**Substitution energy and maximum atomic spin moment of point defects in crystals that contain oxygen: calculated values**

For 10 point defects in crystals that contain oxygen, the substitution energy and maximum atomic spin moment were calculated with PBEsol using GPAW, and the values are given below.

| crystal | crystal structure | defect | substitution energy (eV) | max. spin moment of an atom (μB) |
|---|---|---|---|---|
| In2O3 | R-3c | Zn-doped, cell of 30 atoms | 2.532 | 0.09 |
| HfO2 | P4_2/nmc | Rh-doped, cell of 24 atoms | 9.885 | 0.66 |
| VBO3 | R-3c | Hf-doped, cell of 40 atoms | -2.657 | 1.99 |
| SnO2 | – | In-doped, sheet, cell of 36 atoms | 2.485 | 0.08 |
| ZnO | P4_2/mnm | N-doped, cell of 32 atoms | 4.453 | 0.14 |
| AlInO3 | R3c | Pb-doped, cell of 40 atoms | 2.381 | 0.21 |
| ZrO2 | Ccce | Bi-doped, +2% biaxial strain in the (110) plane, cell of 24 atoms | 7.948 | 0.17 |
| LuPO4 | I4_1/amd | Ti-doped, cell of 36 atoms | 3.525 | 0.81 |
| In2Ge2O7 | Fd-3m | Mg-doped, cell of 44 atoms | -0.709 | 0.05 |
| TiO2 | P3_121 | Cl-doped, cell of 27 atoms | 2.916 | 0.23 |

For Rh-doped HfO2 a substitution energy of 9.885 eV was obtained, the highest in the set, and for Hf-doped VBO3 one of -2.657 eV, the lowest. In this set, the substitution energy and the maximum atomic spin moment appear to be unrelated.

The energies listed are those of neutral defects, with the atoms added or removed taken from or given to the pure elements.